The band gaps below are computed values. We got them with TASK in VASP, for 7 crystals of space group C2/m. Before these runs, the structures had already been relaxed, using r2SCAN. One column doesn't come from the calculations: the mean atomic mass. You get that from the formula.

| crystal | mean atomic mass (u) | band gap (eV) |
|---|---|---|
| Ga2O3 | 37 | 4.12 |
| AlGa2Ag3O6 | 49 | 1.95 |
| Ca2TaN3 | 51 | 1.81 |
| Zr4TeSeN4 | 63 | 0.39 |
| ZrHf2NbO8 | 56 | 0.00 |
| TaCo2N3 | 57 | 0.00 |
| RuSe4 | 83 | 0.00 |

Average the band gap over the 3 crystals that contain oxygen. You get 2.02 eV. Over the rest, 0.55 eV. The mean atomic mass and the band gap mostly pull in opposite directions. The crystals with the higher mean atomic mass tend to have the smaller band gap. The trend isn't perfect. Compare Zr4TeSeN4 with ZrHf2NbO8. Mean atomic mass: 63 u and 56 u. Band gap: 0.39 eV and 0.00 eV. So Zr4TeSeN4 has the higher mean atomic mass, but its band gap is larger. A caveat. Not all of these crystals may be makeable. This kind of calculation does not say. Some are known only on paper.